**Defect formation energy, maximum gap near the Fermi level and maximum atomic spin moment of point defects in crystals that contain carbon**

The values of defect formation energy, maximum gap near the Fermi level and maximum atomic spin moment shown here for 9 point defects in crystals that contain carbon were obtained from calculations with r2SCAN, run in GPAW 26.7.0.

```
crystal	crystal structure	defect	defect formation energy (eV)	max. gap near the Fermi level (eV)	max. spin moment of an atom (μB)
TiSi4C5	Cm	C vacancy (site 4 of 5), cell of 29 atoms	3.1	0.6	0.38
SnC	zinc blende	Sn vacancy, cell of 31 atoms	7.3	0.4	0.28
TiSiC2	P3m1	C vacancy (site 2 of 6), cell of 35 atoms	1.4	0.6	0.24
BaC2S2N2	C2/c	N vacancy, cell of 27 atoms	3.5	2.3	0.22
C	P6_3/mmc	H interstitial, cell of 73 atoms	5.2	1.7	0.22
Cs2PtC2	P-3m1	Cs vacancy, cell of 29 atoms	1.8	1.5	0.11
CaCO3	R-3c	Ca vacancy, cell of 39 atoms	10.8	5.7	0.11
MgCN2	R-3m	Mg vacancy, cell of 31 atoms	7.3	4.2	0.08
LiC	Immm	Li vacancy, cell of 31 atoms	4.5	3.7	0.06
```

The maximum atomic spin moment ranges from 0.06 μB for the Li vacancy in LiC to 0.38 μB for the C vacancy in TiSi4C5. As a rule, though not without exceptions, the maximum atomic spin moment is smaller for crystals whose maximum gap near the Fermi level is larger. The tendency does not hold for the N vacancy in BaC2S2N2 and the Cs vacancy in Cs2PtC2. Although the maximum gap near the Fermi level of the N vacancy in BaC2S2N2 is larger (2.3 eV compared with 1.5 eV), its maximum atomic spin moment of 0.22 μB is larger than the 0.11 μB of the Cs vacancy in Cs2PtC2.

Only neutral defects are considered, and their energies are defined for exchange of atoms with the pure elements.